### Lithium vacancies: defect formation energy, outward shift of the neighbours and maximum shift of a host atom

The values below are calculated, not measured. They give the defect formation energy, outward shift of the neighbours and maximum shift of a host atom of 14 lithium vacancies, from PET-OMAD-S runs in UPET 0.3.1.

```
crystal	crystal structure	defect	defect formation energy (eV)	mean outward shift of neighbours (Å)	max. shift of a host atom (Å)
Li2MgSi	P-43m	Li vacancy (site 2 of 3), cell of 31 atoms	0.664	-0.377	0.77
Li2LaAl	Heusler	Li vacancy, cell of 31 atoms	-0.094	-0.242	0.66
Li2In2Ag	R3m	Li vacancy (8-fold site), cell of 34 atoms	0.565	-0.262	0.53
Li15Si4	I-43d	Li vacancy (13-fold site), cell of 37 atoms	1.158	-0.054	0.41
Li4Cd2SnPb	R-3m	Li vacancy (14-fold site), cell of 31 atoms	0.937	-0.046	0.22
Li2ZnSi3	P3m1	Li vacancy (10-fold site), cell of 23 atoms	0.940	-0.041	0.11
LiPt	WC type	Li vacancy, cell of 35 atoms	0.136	-0.047	0.10
LiMg2Pt	Heusler	Li vacancy, cell of 31 atoms	0.497	-0.097	0.10
LiHg	CsCl type	Li vacancy, cell of 31 atoms	1.056	-0.076	0.08
CaLi2	cubic Laves	Li vacancy, cell of 23 atoms	0.640	-0.066	0.07
LiAsSe2	C2/m	Li vacancy, cell of 31 atoms	2.671	0.020	0.07
LiAg2	P2/m	Li vacancy, cell of 23 atoms	1.248	-0.025	0.06
LiPdPt6	P4/mmm	Li vacancy, cell of 31 atoms	2.415	-0.024	0.03
LiPd7	Fm-3m	Li vacancy, cell of 31 atoms	1.198	-0.022	0.02
```

The defect formation energy is highest for the Li vacancy in LiAsSe2 (2.671 eV) and lowest for the Li vacancy in Li2LaAl (-0.094 eV). The defect formation energy and the outward shift of the neighbours tend to rise together. A higher defect formation energy usually comes with a larger outward shift of the neighbours.

Compare the Li vacancy in Li2MgSi and the Li vacancy in LiPt: defect formation energy 0.664 eV and 0.136 eV, outward shift of the neighbours -0.377 Å and -0.047 Å. Here the crystal with the higher defect formation energy has the smaller outward shift of the neighbours, against the trend. The same happens with the Li vacancy in Li15Si4 and the Li vacancy in Li4Cd2SnPb. Here the Li vacancy in Li15Si4 has the higher defect formation energy (1.158 eV, while the Li vacancy in Li4Cd2SnPb has 0.937 eV). Still, the Li vacancy in Li15Si4 has the smaller outward shift of the neighbours: -0.054 Å against -0.046 Å.

We treat the defects as neutral. Atoms are exchanged with the pure elements in the energies given.